For 8 films that contain sulfur we have calculated the electron affinity, band gap and ionisation energy with TPSS, using VASP, and the results are collected in the following table. The starting point for these calculations was a set of structures already relaxed with PBE.

```
crystal	crystal structure	film	electron affinity (eV)	band gap (eV)	ionisation energy (eV)
Pb2TeS(110)	P4/mmm	6.3 Å	3.5	1.027	4.51
Zr3Ti3S4O8(001)	–	8 Å, S at the surface	5.4	1.538	6.89
SiS2(110)	I-42d	9.5 Å	4.2	2.611	6.84
SnS2(001)	Fd-3m	13.2 Å	5.1	0.953	6.04
SnPb2S3(010)	P2_1/m	6.3 Å	3.7	0.641	4.35
CdS(10-10)	P6_3mc	10.9 Å	4.4	1.323	5.76
Li2S(111)	antifluorite	6.6 Å	1.0	3.749	4.78
Mg5TeSe3S(100)	Imm2	4.3 Å	3.0	2.767	5.74
```

The table suggests that the electron affinity generally follows the ionisation energy: crystals whose ionisation energy is higher mostly have an electron affinity that is larger too. Looking closely, Li2S(111) and SnPb2S3(010) do not fit the pattern. The ionisation energy is 4.78 eV for Li2S(111) and 4.35 eV for SnPb2S3(010), while the electron affinity is 1.0 eV for Li2S(111) and 3.7 eV for SnPb2S3(010), so the electron affinity of Li2S(111) is smaller. In the table, Zr3Ti3S4O8(001) has the highest ionisation energy and SnPb2S3(010) the lowest, with values of 6.89 eV and 4.35 eV respectively.